# Calculated gap between filled and empty levels and maximum shift of a host atom for point defects in crystals that contain selenium

For 6 point defects in crystals that contain selenium, gap between filled and empty levels and maximum shift of a host atom were calculated with PBE+D3(BJ) in VASP and are given in the table.

```
crystal   crystal structure                                                                    defect  gap between filled and empty levels (eV)  max. shift of a host atom (Å)
Sn3Se5S                P3m1                                Se vacancy (site 1 of 5), cell of 35 atoms                                     0.273                           0.63
Sn2SeS3                P3m1                                          H interstitial, cell of 25 atoms                                     0.000                           0.14
Bi2Te2Se                R3m                      Bi vacancy (next to 3 Se and 3 Te), cell of 34 atoms                                     0.000                           0.20
Sb2Se3                 Pnma                                Se vacancy (2-fold site), cell of 39 atoms                                     0.331                           0.22
Hf2Se3S                P3m1  S interstitial, −2% biaxial strain in the (0001) plane, cell of 25 atoms                                     0.136                           1.04
WSeS                    R3m                                        S-on-Se antisite, cell of 36 atoms                                     0.861                           0.04
```

The maximum shift of a host atom and the gap between filled and empty levels did not follow each other in any clear way here.